**Crystals of space group P-3m1: density and volume per atom**

Here we have 9 crystals of space group P-3m1, and for each one the table lists the density and volume per atom, which we calculated with PBE in SIESTA 5.4.2.

| crystal | density (g/cm³) | volume per atom (Å³) |
|---|---|---|
| SrAl2Ge2 | 4.0 | 23.7 |
| TaRu3N4 | 10.3 | 10.9 |
| Ti4Ta2CN | 8.4 | 14.2 |
| LaAl2N3 | 5.6 | 11.6 |
| KTlCl2 | 4.0 | 32.6 |
| MnTl2CoBr6 | 5.6 | 29.9 |
| Sc2GaInSe6 | 4.6 | 26.7 |
| ZrHf2C2N | 10.7 | 12.5 |
| VMoC2 | 7.1 | 10.0 |

Among these crystals, KTlCl2 has the largest volume per atom, 32.6 Å³, while VMoC2 has the smallest, 10.0 Å³. If you sort by density, the volume per atom mostly goes down, so a higher density tends to come with a smaller volume per atom. If you compare ZrHf2C2N with VMoC2, it goes against the trend. ZrHf2C2N has the higher density (10.7 g/cm³ against 7.1 g/cm³), and still its volume per atom (12.5 Å³) is larger than that of VMoC2 (10.0 Å³). So ZrHf2C2N takes up more volume per atom than VMoC2 and is still denser. Density is the mean atomic mass divided by the volume per atom, and the mean atomic mass of ZrHf2C2N, 81.04 u, is well above the 42.73 u of VMoC2. That explains it. Averaged over the 4 crystals that contain nitrogen, the volume per atom is 12.3 Å³, while the others come to 24.6 Å³.